Minimum direct gaps of crystals that contain arsenic

Below are 13 crystals that contain arsenic with their minimum direct gaps. The values come from PBE0 calculations run in PySCF 2.15.1. Before these calculations, the structures had been relaxed with PBEsol. Unlike the other columns, the mean atomic mass needs no calculation. The formula fixes it.

```
crystal      structure  minimum direct gap (eV)  mean atomic mass (u)
SrCaAsI           Pmm2                      2.4                  82.4
ZnSnAs2          I-42d                      1.2                  83.5
GaInAs2           P3m1                      1.0                  83.6
GaIn3As2P2        P3m1                      1.3                  78.2
Al2AsP              Cm                      3.1                  40.0
B2SbAs           P-4m2                      2.2                  54.6
ZnSnAsP     I2_12_12_1                      1.8                  72.5
ZnSnAs2          P-4m2                      1.0                  83.5
Al3InAs3P           Pm                      2.6                  56.4
Al2InAs3          Imm2                      2.5                  65.6
In4AsP3          P-43m                      1.7                  78.4
BAs           wurtzite                      3.8                  42.9
AlIn2AsP2         P3m1                      2.1                  65.6
```

In most pairs of crystals, the one with the larger minimum direct gap has the lower mean atomic mass. SrCaAsI and ZnSnAsP go against this. Although SrCaAsI has the larger minimum direct gap of the two (2.4 eV and 1.8 eV), its mean atomic mass of 82.4 u is higher than the 72.5 u of ZnSnAsP. The mean minimum direct gap is 1.3 eV for the 3 crystals that contain zinc and 2.3 eV for all others.